Calculated volume per atom and density of crystals of two elements

The table lists the volume per atom and density of 11 crystals of two elements, calculated with MS-B86bl in VASP.

| crystal | structure | volume per atom (Å³) | density (g/cm³) |
|---|---|---|---|
| Al2Ni | P-62m | 13.4 | 4.663 |
| Zn2Ge | antifluorite | 17.9 | 6.297 |
| WO3 | P6/mmm | 15.3 | 6.300 |
| TiNb | P-6m2 | 17.9 | 6.546 |
| TiNb | WC type | 17.8 | 6.555 |
| Al3Pt | P6_3/mmc | 16.0 | 7.176 |
| NbB | Cmcm | 11.4 | 7.566 |
| Al3Pt | Cu3Au type | 15.0 | 7.625 |
| In2Cu | I4/mcm | 19.5 | 8.306 |
| Nb3Cu4 | I4/mmm | 14.5 | 8.699 |
| NiAu | R-3m | 14.3 | 14.888 |

In2Cu has the largest volume per atom in the table, 19.5 Å³. The smallest is that of NbB, 11.4 Å³. The data show no systematic dependence of density on volume per atom. Dividing the mean atomic mass in u by the volume per atom in Å³ and multiplying by 1.6605 yields the density in g/cm³. Although Nb3Cu4 and NiAu nearly agree in volume per atom, at 14.5 Å³ and 14.3 Å³, their values of density are distinct: 8.699 g/cm³ and 14.888 g/cm³.